This table collects calculated density of states near the Fermi level and substitution energy for 14 point defects in crystals that contain carbon, obtained with PBEsol as implemented in VASP.

```
crystal    crystal structure                      defect  DOS within 0.4 eV of the Fermi level (states/eV per atom)  substitution energy (eV)
TiTaNb2C2               P3m1   V-doped, cell of 24 atoms                                                       0.62                       0.4
TiCrC2                  R-3m  Mo-doped, cell of 28 atoms                                                       0.51                      -0.2
ZrWCS                  P-6m2  Br-doped, cell of 32 atoms                                                       0.43                       2.1
Ti3NbCN3                 R3m  Mo-doped, cell of 32 atoms                                                       0.36                       3.0
Zr5Al2C3                R-3m  Hf-doped, cell of 30 atoms                                                       0.35                      -0.1
TiNbCN                   R3m  Zr-doped, cell of 28 atoms                                                       0.33                       0.2
TaSiC2                   R3m   P-doped, cell of 28 atoms                                                       0.32                      -0.4
HfMoCN                   P-6   W-doped, cell of 36 atoms                                                       0.31                      -0.1
HfTa4NbC6               P2/m   B-doped, cell of 24 atoms                                                       0.31                       0.0
ZrNbC2                  R-3m  Ta-doped, cell of 28 atoms                                                       0.29                      -0.2
NbW2CN2                P-6m2  As-doped, cell of 24 atoms                                                       0.28                       4.7
Ti4C3N                 Pm-3m  Bi-doped, cell of 32 atoms                                                       0.28                       9.1
Nb2WCN2                 Amm2  Ta-doped, cell of 30 atoms                                                       0.17                       0.0
Ga2CO                    R3m   N-doped, cell of 28 atoms                                                       0.12                       1.9
```

The substitution energy ranges from -0.4 eV for P-doped TaSiC2 to 9.1 eV for Bi-doped Ti4C3N. Sorting the entries by density of states near the Fermi level gives no recognizable pattern in the substitution energy. Averaged over the 6 crystals that contain nitrogen, the substitution energy is 2.8 eV, compared with 0.4 eV for the rest.

Defect energies refer to neutral defects, with atoms exchanged with the pure elements.